Calculations with PBE, performed in Elk, provide the density of states near the Fermi level and Fermi velocity of the 16 crystals that contain platinum tabulated below. Prior to these calculations, the structures had been relaxed with PBEsol. The column for mean atomic mass requires no calculation, since it is determined by the chemical formula.

| crystal | structure | DOS within 0.2 eV of the Fermi level (states/eV per atom) | mean atomic mass (u) | mean Fermi velocity (×10⁵ m/s) |
|---|---|---|---|---|
| Ni2Pt | P-3m1 | 2.5 | 104.2 | 2.145 |
| Ti2CuPt | P4/mmm | 1.1 | 88.6 | 2.824 |
| InPt3 | Cu3Au type | 0.7 | 175.0 | 3.998 |
| YPt3 | Cu3Au type | 0.7 | 168.5 | 4.085 |
| TaAlPt2 | P4/mmm | 0.6 | 149.5 | 4.581 |
| ZnAl2Pt | P-3m1 | 0.4 | 78.6 | 8.321 |
| AlNiPt | I4mm | 0.4 | 93.6 | 5.226 |
| PtTe2 | CdI2 type | 0.4 | 150.1 | 5.753 |
| AgPt | R-3m | 0.4 | 151.5 | 8.484 |
| Al2Pt | antifluorite | 0.4 | 83.0 | 9.915 |
| Ga2Pt | antifluorite | 0.4 | 111.5 | 10.554 |
| In2Pt | antifluorite | 0.4 | 141.6 | 11.441 |
| AlCuPt | I4mm | 0.4 | 95.2 | 8.444 |
| AlPt | R-3m | 0.3 | 111.0 | 9.886 |
| PtH | rock salt | 0.3 | 98.0 | 7.370 |
| LiIn2Pt | Heusler | 0.2 | 107.9 | 10.950 |

- The data suggest an inverse link between density of states near the Fermi level and Fermi velocity, in the sense that a lower Fermi velocity is mostly found together with a higher density of states near the Fermi level.
- Against this tendency, Al2Pt has a higher density of states near the Fermi level than PtH (0.4 states/eV per atom and 0.3 states/eV per atom) but a higher Fermi velocity (9.915 ×10⁵ m/s and 7.370 ×10⁵ m/s).
- In2Pt and AlPt also depart from the tendency. The density of states near the Fermi level of In2Pt is higher (0.4 states/eV per atom compared with 0.3 states/eV per atom), but its Fermi velocity is higher, at 11.441 ×10⁵ m/s against 9.886 ×10⁵ m/s for AlPt.
- The Fermi velocity increases monotonically in the series Al2Pt 9.915 ×10⁵ m/s, Ga2Pt 10.554 ×10⁵ m/s, In2Pt 11.441 ×10⁵ m/s, where only one element changes, moving down a group.